**Surface energy and density of states near the Fermi level of films with (110) faces**

Below are the surface energy and density of states near the Fermi level of 8 films with (110) faces. Each value was computed with PBE in FLEUR MaX-R8.1.

```
crystal       crystal structure   film  surface energy (J/m²)  DOS within 0.2 eV of the Fermi level (states/eV per atom)
Fe3Co(110)                Fm-3m  8.0 Å                  2.419                                                       0.77
FeNi2(110)               I4/mmm  7.1 Å                  2.302                                                       1.09
Fe2CoNi(110)               Pmmm  6.2 Å                  2.101                                                       0.89
PdIr(110)                P4/mmm  3.9 Å                  2.041                                                       1.80
MoGe2(110)               I4/mmm  7.1 Å                  1.623                                                       0.77
LiMg2Ag(110)            Heusler  4.7 Å                  0.743                                                       0.58
LiAg(110)             CsCl type  6.7 Å                  0.623                                                       0.30
Li(110)                     bcc  9.7 Å                  0.494                                                       0.51
```

No crystal in the table exceeds the surface energy of Fe3Co(110), which is 2.419 J/m², and none falls below that of Li(110), which is 0.494 J/m². There is a general tendency for the surface energy to be higher where the density of states near the Fermi level is higher. Compare PdIr(110) (density of states near the Fermi level 1.80 states/eV per atom, surface energy 2.041 J/m²) with Fe3Co(110) (density of states near the Fermi level 0.77 states/eV per atom, surface energy 2.419 J/m²). The density of states near the Fermi level is higher for PdIr(110), but the surface energy is lower, contrary to the tendency. Averaged over the 3 crystals that contain lithium, the surface energy is 0.620 J/m², compared with 2.097 J/m² for the rest.